# Computed bulk modulus and lattice parameter a across crystals with the rock-salt structure

The following table gives bulk modulus and lattice parameter a for each of 6 crystals with the rock-salt structure, as calculated at the rVV10 level in Quantum ESPRESSO.

| crystal | bulk modulus (GPa) | a (Å) |
|---|---|---|
| InN | 150.7 | 4.75 |
| BN | 353.9 | 3.54 |
| ZrSi | 110.1 | 5.43 |
| ScN | 198.3 | 4.53 |
| ZrAs | 113.2 | 5.52 |
| ZrN | 241.7 | 4.63 |

The largest lattice parameter a in the table belongs to ZrAs, at 5.52 Å, and the smallest to BN, at 3.54 Å. There is a general tendency for the lattice parameter a to be smaller in crystals whose bulk modulus is higher. An exception is found in ZrAs and ZrSi. The bulk modulus is 113.2 GPa for ZrAs and 110.1 GPa for ZrSi, so ZrAs has the higher bulk modulus, while its lattice parameter a, 5.52 Å, is larger than that of ZrSi, 5.43 Å. If the table is split into the 3 crystals that contain zirconium and the remainder, the mean lattice parameter a is 5.19 Å in the first group and 4.27 Å in the second.